# Exercise: comparing density of states near the Fermi level and net spin moment per atom across crystals that contain sulfur

We start from a table of 8 crystals that contain sulfur. For each one it gives the density of states near the Fermi level and net spin moment per atom, as calculated with PBEsol in GPAW 26.7.0. The crystal structures used here had been relaxed beforehand with PBE+D3(BJ).

| crystal | DOS within 0.2 eV of the Fermi level (states/eV per atom) | net moment per atom (μB) |
|---|---|---|
| Sc2CuSeS3 (P-6m2) | 0.428 | 0.000 |
| VNiS4 (P-6m2) | 0.613 | 0.045 |
| VMoSe2S2 (P3m1) | 0.439 | 0.075 |
| RuS2 (CdI2 type) | 1.227 | 0.088 |
| VMoSe3S (P3m1) | 0.385 | 0.108 |
| VSnSe2S2 (P3m1) | 0.378 | 0.173 |
| ZrVSe2S2 (P-3m1) | 0.423 | 0.184 |
| TaFeS4 (P-6m2) | 0.643 | 0.230 |

The net spin moment per atom does not follow the density of states near the Fermi level in any clear way for these crystals.